**Table of density and volume per atom for crystals of space group Pm-3n**

The density and volume per atom of 11 crystals of space group Pm-3n are listed below. They were computed with the unnamed plane-wave code, using PBE. The mean atomic mass is not a result of the calculations. It follows from the formula.

<table>
<tr><th>crystal</th><th>density (g/cm³)</th><th>volume per atom (Å³)</th><th>mean atomic mass (u)</th></tr>
<tr><td>Br</td><td>5.0</td><td>26.5</td><td>80</td></tr>
<tr><td>TaSi3</td><td>7.3</td><td>15.0</td><td>66</td></tr>
<tr><td>Cl</td><td>2.8</td><td>20.9</td><td>35</td></tr>
<tr><td>Ag</td><td>9.7</td><td>18.4</td><td>108</td></tr>
<tr><td>Ta</td><td>16.0</td><td>18.7</td><td>181</td></tr>
<tr><td>W</td><td>18.6</td><td>16.4</td><td>184</td></tr>
<tr><td>Os</td><td>21.4</td><td>14.7</td><td>190</td></tr>
<tr><td>Ir</td><td>21.1</td><td>15.1</td><td>192</td></tr>
<tr><td>LiCl</td><td>1.4</td><td>26.0</td><td>21</td></tr>
<tr><td>W3O</td><td>16.2</td><td>14.6</td><td>142</td></tr>
<tr><td>Hf</td><td>13.1</td><td>22.6</td><td>178</td></tr>
</table>

Of all crystals in the table, Br has the largest volume per atom, at 26.5 Å³. The smallest volume per atom belongs to W3O, at 14.6 Å³. As a tendency, the density is lower in crystals whose volume per atom is larger. This does not hold for every pair. Compare Ta with TaSi3. The volume per atom is larger for Ta (18.7 Å³) than for TaSi3 (15.0 Å³). Still, the density of Ta is higher, at 16.0 g/cm³ against 7.3 g/cm³. Ta is denser than TaSi3, although its volume per atom is larger. Its atoms are heavier on average: 181 u against 66 u. This explains the difference, since density is mean atomic mass over volume per atom. TaSi3 and Ir have nearly the same volume per atom, 15.0 Å³ and 15.1 Å³. Their density differs clearly, 7.3 g/cm³ against 21.1 g/cm³.